# Films with (11-20) faces: density of states near the Fermi level and work function

The table lists the density of states near the Fermi level and work function of 17 films with (11-20) faces, calculated with r2SCAN in VASP. The crystal structures come from an earlier relaxation with PBE.

```
crystal          crystal structure                   film  DOS within 0.2 eV of the Fermi level (states/eV per atom)  work function (eV)
HfMoN2(11-20)                P-6m2                  7.3 Å                                                        0.3               3.138
NbMoCN(11-20)                 P3m1                  4.4 Å                                                        0.4               3.947
Ta3V2WC6(11-20)                  –  9 Å, W at the surface                                                        0.4               4.459
Zr4C3N(11-20)                 R-3m                  5.0 Å                                                        0.4               3.337
Nb2MoCN2(11-20)              P-6m2                  8.9 Å                                                        0.5               4.172
InAg2(11-20)                  R-3m                  4.7 Å                                                        0.5               4.390
ZrTi3N4(11-20)                R-3m                  6.1 Å                                                        0.5               3.010
ZrHfN2(11-20)                P-6m2                  7.9 Å                                                        0.5               3.974
TaAl(11-20)                WC type                  7.3 Å                                                        0.6               3.865
TaNbC(11-20)                  P3m1                  7.8 Å                                                        0.6               3.453
InTl(11-20)                   R-3m                 10.4 Å                                                        0.6               3.653
ScGaAu(11-20)               P6_3mc                  8.9 Å                                                        0.6               4.412
ZrAl(11-20)                WC type                 10.8 Å                                                        0.7               3.141
MoN(11-20)                 WC type                  4.3 Å                                                        0.7               4.068
CaGa2(11-20)                P6/mmm                  4.3 Å                                                        0.7               3.458
Ru2N(11-20)                   R-3m                  4.1 Å                                                        1.0               5.224
RuMo(11-20)                WC type                  4.2 Å                                                        1.2               4.007
```

Ru2N(11-20) tops the table in work function with 5.224 eV. ZrTi3N4(11-20) sits at the bottom with 3.010 eV. The table shows no clear relation between the density of states near the Fermi level and the work function. The 4 crystals that contain zirconium have a mean work function of 3.365 eV, the others 4.019 eV.